Calculated volume per atom, minimum optical phonon frequency, maximum zone-centre phonon frequency without LO shift and minimum direct gap of crystals that contain phosphorus

r2SCAN+D3(BJ)-ATM calculations in the unnamed plane-wave code gave the volume per atom, minimum optical phonon frequency, maximum zone-centre phonon frequency without LO shift and minimum direct gap listed here for 12 crystals that contain phosphorus.

```
crystal      structure  volume per atom (Å³)  min. optical phonon at Γ (cm⁻¹)  max. phonon at Γ, no LO shift (cm⁻¹)  minimum direct gap (eV)
AsPO4             Cmcm                 12.01                             -300                                  1139                     1.73
TaPBr8            P2/m                 29.32                             -106                                   259                     0.53
Al4B4As3PN4      P-6m2                 15.57                               27                                  1021                     0.59
Al2InSbP2         P3m1                 24.74                               49                                   432                     1.03
Al2InAsP2         P3m1                 22.74                               59                                   441                     2.25
In3AsP2           Imm2                 26.34                               60                                   332                     0.74
CaCdSn2P4          I-4                 26.91                               62                                   354                     1.17
AlIn3P4          P-43m                 24.05                               69                                   401                     1.76
GaP           wurtzite                 20.04                               81                                   380                     1.77
Al3AsP2           P3m1                 21.08                               83                                   449                     2.92
Al2AsP          Pmn2_1                 21.46                               97                                   438                     1.73
Al5GaP6           P31m                 20.31                              103                                   446                     2.48
```

Crystals with a higher minimum optical phonon frequency mostly have a larger minimum direct gap as well. In3AsP2 goes against this: its minimum optical phonon frequency is higher than that of AsPO4 (60 cm⁻¹ against -300 cm⁻¹), yet its minimum direct gap is smaller (0.74 eV against 1.73 eV). Al2AsP is another exception: its minimum optical phonon frequency is higher than that of Al2InAsP2 (97 cm⁻¹ against 59 cm⁻¹), yet its minimum direct gap of 1.73 eV is smaller than the 2.25 eV of Al2InAsP2. Similar in minimum optical phonon frequency, at 59 cm⁻¹ and 60 cm⁻¹, Al2InAsP2 and In3AsP2 differ clearly in minimum direct gap, at 2.25 eV and 0.74 eV. At the extremes of minimum direct gap stand Al3AsP2 with 2.92 eV and TaPBr8 with 0.53 eV. In the phonon table, negative values mark imaginary frequencies, and any such value means the structure is unstable in this form.